Zinc-doped crystals: distance to the site's neighbours and change in volume per atom

Below are the distance to the site's neighbours and change in volume per atom of 9 zinc-doped crystals. They were calculated with UPET, using PET-MAD-S 1.6.

```
crystal    crystal structure                      defect  mean distance to neighbours (Å)  change in volume (%)
InI                     Cmcm  Zn-doped, cell of 28 atoms                             3.24                 −2.58
Ca2LiTl              Heusler  Zn-doped, cell of 32 atoms                             3.28                 −0.79
GaInTe2                 R-3m  Zn-doped, cell of 28 atoms                             2.92                 −0.74
AlAg                    P2/m  Zn-doped, cell of 32 atoms                             2.85                 −0.62
Li5Al4                  C2/m  Zn-doped, cell of 72 atoms                             2.91                 −0.35
AlCu                    C2/m  Zn-doped, cell of 30 atoms                             2.71                 −0.33
Al6Ge5                  R-3c  Zn-doped, cell of 44 atoms                             2.60                 −0.26
CaSiGe                   R3m  Zn-doped, cell of 36 atoms                             2.48                  0.85
AlGaIn2N4               P3m1  Zn-doped, cell of 32 atoms                             2.08                  1.15
```

At 3.28 Å, Zn-doped Ca2LiTl showed the largest distance to the site's neighbours of the table. Zn-doped AlGaIn2N4 showed the smallest distance to the site's neighbours, at 2.08 Å. Crystals with a larger change in volume per atom mostly had a smaller distance to the site's neighbours. Against this tendency, the distance to the site's neighbours of Zn-doped Ca2LiTl (3.28 Å) was larger than that of Zn-doped InI (3.24 Å), even though its change in volume per atom was larger (−0.79 % against −2.58 %). Averaged over the 5 crystals that contain aluminium, the distance to the site's neighbours was 2.63 Å. For the remaining crystals the mean was 2.98 Å.